Calculated density, density of states near the Fermi level and mean nearest-neighbour distance of crystals of two elements

For 12 crystals of two elements, the density, density of states near the Fermi level and mean nearest-neighbour distance were calculated with PBEsol, using Quantum ESPRESSO. The table collects the results. The column of mean atomic masses is derived from the formulas rather than computed.

| crystal | structure | mean atomic mass (u) | density (g/cm³) | DOS within 0.2 eV of the Fermi level (states/eV per atom) | mean nearest-neighbour distance (Å) |
|---|---|---|---|---|---|
| PtPb | NiAs type | 201.14 | 15.318 | 0.482 | 2.78 |
| InAu | R-3m | 155.89 | 12.040 | 0.356 | 2.82 |
| HfTi | P4/mmm | 113.18 | 9.812 | 1.642 | 2.98 |
| SrAg5 | P6/mmm | 104.50 | 8.299 | 0.406 | 2.87 |
| BaCa | CsCl type | 88.70 | 2.974 | 1.681 | 4.01 |
| Co2Ge | P6_3/mmc | 63.50 | 9.542 | 1.010 | 2.34 |
| FeCo5 | P2/m | 58.42 | 9.180 | 0.987 | 2.45 |
| FeCo | Pmm2 | 57.39 | 8.719 | 0.880 | 2.41 |
| V4N | Pm-3m | 43.55 | 6.172 | 1.220 | 2.10 |
| NbO2 | fluorite | 41.63 | 6.856 | 1.164 | 2.14 |
| Al2Cu | P2_1/m | 39.17 | 4.588 | 0.290 | 2.57 |
| NaS | CsCl type | 27.52 | 2.427 | 0.864 | 2.90 |

Crystals with a higher density mostly have a higher mean atomic mass as well. FeCo and BaCa go against the tendency. With 8.719 g/cm³ against 2.974 g/cm³, the density of FeCo is higher, while its mean atomic mass, 57.39 u, is lower than that of BaCa, 88.70 u. For BaCa the mean atomic mass is larger than for FeCo, but the volume per atom is larger still, 49.523 Å³ against 10.930 Å³. Density being mean atomic mass over volume per atom, BaCa ends up the less dense crystal. The highest density belongs to PtPb (15.318 g/cm³), the lowest density to NaS (2.427 g/cm³).